# Computed change in volume per atom and distance to the site's neighbours across point defects in crystals that contain selenium

Collected below are 13 point defects in crystals that contain selenium and their change in volume per atom and distance to the site's neighbours, each value the result of a PET-OMat-S+D3(BJ) calculation in UPET 0.3.1.

```
crystal,crystal structure,defect,change in volume (%),mean distance to neighbours (Å)
BeCdTeSe,P3m1,25% Sb,2.2,2.3608
In4Se3S,C2/m,12.5% Pb,2.2,2.8317
Hf3SeS5,P3m1,"Te-doped, cell of 36 atoms",2.0,2.8579
SiSe2,P2_1/c,6.25% Cl,2.0,2.5952
Se,P3_221,5.56% Te,1.4,2.6224
Zn4SeS3,P3m1,8.33% As,1.1,2.3612
Bi2Se3,R-3m,"Cl-doped, cell of 35 atoms",0.6,3.1430
AlGa4In3Se8,P3m1,8.33% Hg,0.5,2.7058
GaSe,R3m,"3.85% Br, −1.5% biaxial strain in the (0001) plane",0.4,2.6394
Zn6SeS5,P3m1,20% P,0.2,2.3651
Ga4Se3S,P3m1,"Zn-doped, cell of 32 atoms",-0.7,2.4413
ZnHgSeS,P3m1,"Cu-doped, cell of 36 atoms",-0.8,2.3742
BiSb3Te5Se,R3m,"P-doped, cell of 30 atoms",-1.7,2.6600
```

Knowing the change in volume per atom of a crystal here says little about its distance to the site's neighbours.